The change in volume per atom and density of states near the Fermi level of 9 point defects in crystals that contain sulfur were computed with VASP 6.6.1, using PBE, and are shown in the following table.

```
crystal     crystal structure                                              defect  change in volume (%)  DOS within 0.4 eV of the Fermi level (states/eV per atom)
Ni3Sn2S2                 R-3m                                               25% P                −1.714                                                       0.55
CuAsS                    Pnma                          Co-doped, cell of 24 atoms                −0.984                                                       0.19
ReMoTe2S2                Imm2                          As-doped, cell of 24 atoms                −0.805                                                       0.37
Hf2S                 P6_3/mmc  6.25% Zr, −0.8% biaxial strain in the (0001) plane                 0.144                                                       0.45
Li2Mg3As2S             P4/mmm                          Si-doped, cell of 32 atoms                 0.159                                                       0.21
AgOsS3                    R3c                          Ir-doped, cell of 30 atoms                 0.189                                                       0.68
WSn3S8                   R-3m                                            8.33% In                 0.599                                                       0.35
Nb3S2O2                    Pm                                               25% P                 0.846                                                       0.46
TiS                   WC type                          Hf-doped, cell of 36 atoms                 1.004                                                       0.34
```

Sorting the crystals by change in volume per atom does not bring the density of states near the Fermi level into any recognisable order. The largest change in volume per atom in the table belongs to Hf-doped TiS, at 1.004 %. The smallest belongs to Ni3Sn2S2 with 25% P, at −1.714 %.